**Calculated net spin moment per atom, Fermi velocity, degree of spin polarisation near the Fermi level and density of states near the Fermi level of crystals that contain iron**

Calculations with optB88-vdW in VASP 6.6.1 provide the net spin moment per atom, Fermi velocity, degree of spin polarisation near the Fermi level and density of states near the Fermi level of 7 crystals that contain iron, which are set out in the table below. The crystal structures used in these calculations had previously been relaxed with PBE.

```
crystal,net moment per atom (μB),mean Fermi velocity (×10⁵ m/s),degree of spin polarisation (%),DOS within 0.2 eV of the Fermi level (states/eV per atom)
FeNi (P4/mmm),1.6,4.46,43.70,0.657
Fe2NiPt (P2/m),1.6,3.07,55.97,0.905
MnFe2Co (Imm2),2.0,2.63,26.10,1.055
FeNi (CsCl type),1.7,2.44,82.17,1.577
Fe2NiAu (P2/m),1.5,3.34,63.14,0.884
FeCoNi2 (F-43m),1.4,2.12,70.32,1.173
FeCo2 (CdI2 type),1.9,2.93,63.17,1.067
```

The degree of spin polarisation near the Fermi level and the density of states near the Fermi level broadly move together in this set, so that crystals with a higher degree of spin polarisation near the Fermi level mostly show a higher density of states near the Fermi level as well. The comparison between Fe2NiAu and MnFe2Co does not fit this picture. The degree of spin polarisation near the Fermi level of Fe2NiAu is 63.14 %, higher than the 26.10 % of MnFe2Co, but the density of states near the Fermi level of Fe2NiAu is lower, at 0.884 states/eV per atom compared with 1.055 states/eV per atom.